Films that contain cadmium: mean nearest-neighbour distance and surface energy

Calculations with MACE-MPA-0+D3(BJ), run in MACE, supplied the mean nearest-neighbour distance and surface energy of the 12 films that contain cadmium collected in the table below.

| crystal | crystal structure | film | mean nearest-neighbour distance (Å) | surface energy (J/m²) |
|---|---|---|---|---|
| Cd2As2O7(110) | C2/m | 16.4 Å | 1.812 | 0.6 |
| CdSeO4(100) | Pmn2_1 | 9.9 Å | 1.769 | 0.6 |
| MnCdSe2(11-20) | R3m | 4.3 Å | 2.515 | 0.5 |
| CdO(10-10) | wurtzite | 15.7 Å | 2.178 | 0.9 |
| MgCdSeS(11-20) | P3m1 | 4.2 Å | 2.439 | 0.5 |
| CdTe(10-10) | wurtzite | 12.1 Å | 2.800 | 0.3 |
| CdHgTeSe(11-20) | R3m | 6.8 Å | 2.683 | 0.3 |
| La2CdSnO6(001) | P2_1/c | 12.0 Å | 2.148 | 1.1 |
| CdSbS2Br(010) | C2/m | 3.9 Å | 2.537 | 0.3 |
| MgCdSe2(11-20) | R3m | 6.4 Å | 2.552 | 0.6 |
| Cd2PCl(11-20) | P3m1 | 4.3 Å | 2.512 | 0.3 |
| CdSe(110) | zinc blende | 4.4 Å | 2.604 | 0.4 |

In most cases, the crystals with the larger mean nearest-neighbour distance turn out to be the ones with the lower surface energy. The comparison between MgCdSe2(11-20) and Cd2PCl(11-20) breaks the pattern. The mean nearest-neighbour distance is 2.552 Å for MgCdSe2(11-20) and 2.512 Å for Cd2PCl(11-20), but the surface energy of MgCdSe2(11-20), 0.6 J/m², is higher than the 0.3 J/m² found for Cd2PCl(11-20).